### Crystals that contain ruthenium: density, longitudinal speed of sound, Young's modulus and transverse speed of sound

For 9 crystals that contain ruthenium, the table gives density, longitudinal speed of sound, Young's modulus and transverse speed of sound. The values come from PBE calculations run in CP2K 2026.2.

| crystal | density (g/cm³) | longitudinal speed of sound (km/s) | Young's modulus (GPa) | transverse speed of sound (km/s) |
|---|---|---|---|---|
| RuP2 (Pnnm) | 6.093 | 7.84 | 338 | 4.8 |
| RuSi (P2_13) | 8.040 | 6.45 | 256 | 3.5 |
| CoRuSi2 (P4/mmm) | 7.630 | 6.59 | 207 | 3.2 |
| VRu (CsCl type) | 9.244 | 6.22 | 219 | 3.0 |
| NbRuSb (half-Heusler) | 8.697 | 5.40 | 173 | 2.7 |
| NiRuGe2 (P2_1) | 9.035 | 5.09 | 168 | 2.7 |
| Ru3Sb (Pmmn) | 11.344 | 5.26 | 185 | 2.5 |
| Ru3Sb (Cu3Au type) | 11.305 | 5.26 | 179 | 2.4 |
| RuBiO3 (R3c) | 9.520 | 4.85 | 147 | 2.4 |

At the top of the range in density stands Ru3Sb (Pmmn) with 11.344 g/cm³. At the bottom stands RuP2 with 6.093 g/cm³. As a rule, the entries with a higher density are those with a lower transverse speed of sound. Compare VRu with NbRuSb. VRu has the higher density, 9.244 g/cm³ against 8.697 g/cm³, and still its transverse speed of sound of 3.0 km/s is higher than the 2.7 km/s of NbRuSb. The mean density is 10.449 g/cm³ among the 3 crystals that contain antimony and 8.260 g/cm³ among the others. Since PBE usually gives slightly larger volumes than measured, its densities are slightly too low.